Volume per atom and density for a set of crystals of three elements

Listed below are 16 crystals of three elements with their volume per atom and density. These are calculated values, obtained with PET-OMAD-S in UPET. The mean atomic mass in the table is not a result of the calculations. It follows directly from the formula.

| crystal | structure | mean atomic mass (u) | volume per atom (Å³) | density (g/cm³) |
|---|---|---|---|---|
| CuAg2Sn | Pmn2_1 | 99 | 16.7 | 9.887 |
| HfPbO3 | I4/m | 87 | 16.8 | 8.551 |
| Nb2CN | R-3m | 53 | 10.8 | 8.117 |
| ZrHfSe4 | Pc | 98 | 22.3 | 7.271 |
| Ge2Bi2Te5 | Cm | 133 | 31.3 | 7.092 |
| Cd4Se3S | Pm-3m | 90 | 21.7 | 6.872 |
| GaSb3N4 | P-43m | 61 | 16.5 | 6.171 |
| HfTi3Si4 | Pm | 54 | 15.1 | 5.971 |
| Cd3Te2Se | P3m1 | 112 | 32.1 | 5.781 |
| Ba2BrN | R-3m | 92 | 28.5 | 5.377 |
| ScZr3Si4 | Imm2 | 54 | 17.3 | 5.166 |
| NbMoS4 | Cmmm | 53 | 18.7 | 4.694 |
| Al4CdO7 | C2/c | 28 | 12.2 | 3.757 |
| K2CuSb | Cmcm | 66 | 31.3 | 3.491 |
| Ti3Si5C8 | P-4 | 24 | 11.3 | 3.476 |
| K2MoO4 | spinel | 34 | 17.3 | 3.272 |

Crystals with a larger volume per atom tend, on the whole, to have a higher mean atomic mass as well. This does not hold for K2CuSb and CuAg2Sn. The volume per atom of K2CuSb is larger, at 31.3 Å³ against 16.7 Å³, but its mean atomic mass is lower, at 66 u against 99 u. Likewise, NbMoS4 has a larger volume per atom than GaSb3N4, at 18.7 Å³ against 16.5 Å³, but a lower mean atomic mass, at 53 u against 61 u.